Density and volume per atom of crystals of space group Pbam: calculated values

This exercise uses calculated data for 8 crystals of space group Pbam. The table gives density and volume per atom, obtained with PET-OMat-S+D3(BJ) in UPET 0.3.1. One column is not a calculated result. The mean atomic mass follows from the formula of each crystal.

```
crystal    density (g/cm³)  volume per atom (Å³)  mean atomic mass (u)
K4PbI6               4.193                  40.5                 102.3
K4SnI6               3.904                  40.1                  94.2
Nb2Pd3Se8            6.715                  21.6                  87.4
K5AuI2O2             4.083                  27.6                  67.8
Sr2HfO4              6.689                  14.8                  59.7
Al4Bi2O9             6.205                  12.0                  44.7
BeBrCl               2.821                  24.4                  41.5
SiP2                 2.607                  19.1                  30.0
```

Look at the column for the volume per atom. Its largest entry, 40.5 Å³, is that of K4PbI6. Its smallest entry, 12.0 Å³, is that of Al4Bi2O9. Next we compare the volume per atom with the mean atomic mass. Crystals with a larger volume per atom mostly have a higher mean atomic mass as well.

An exception to the trend: BeBrCl has a larger volume per atom than Sr2HfO4 (24.4 Å³ against 14.8 Å³), but a lower mean atomic mass (41.5 u against 59.7 u). Next, compare SiP2 with Al4Bi2O9. This comparison also goes against the tendency. The volume per atom is 19.1 Å³ for SiP2 and 12.0 Å³ for Al4Bi2O9, so the volume per atom of SiP2 is larger. The mean atomic mass is 30.0 u for SiP2 and 44.7 u for Al4Bi2O9. Thus the mean atomic mass of SiP2 is lower than that of Al4Bi2O9. The mean volume per atom depends on the group. It is 36.1 Å³ for the 3 crystals that contain potassium. It is 18.4 Å³ for those that do not.